### Properties of crystals that contain thallium: band gap, electronic permittivity and volume per atom

Listed here are 8 crystals that contain thallium with their band gap, electronic permittivity and volume per atom. The values were calculated with PBE, using Quantum ESPRESSO 7.5. Mean atomic masses are derived from the formulae, not from the calculations.

```
crystal            band gap (eV)  electronic relative permittivity  volume per atom (Å³)  mean atomic mass (u)
VTl3Se4 (I-43m)              1.6                             8.660                 30.88                122.50
TaTl3Se4 (I-43m)             2.3                             7.325                 32.71                138.75
TlCl (Cmcm)                  2.6                             4.316                 33.19                119.91
InTlF6 (R-3)                 2.6                             2.608                 16.84                 54.15
CsTlIBr (P4/mmm)             2.8                             3.525                 49.46                136.02
KTlI2 (P-3m1)                3.0                             3.829                 45.70                124.32
TlF (zinc blende)            3.2                             3.109                 29.03                111.69
KTlCl2 (P-3m1)               3.7                             3.047                 33.48                 78.59
```

As a rule, though not without exceptions, the crystals whose mean atomic mass is higher also have the higher electronic permittivity. One exception is CsTlIBr: its mean atomic mass of 136.02 u is higher than the 122.50 u of VTl3Se4, but its electronic permittivity, 3.525, is lower than that of VTl3Se4, 8.660. The electronic permittivity ranges from 2.608 for InTlF6 to 8.660 for VTl3Se4.

Measured band gaps are usually larger than those obtained with PBE.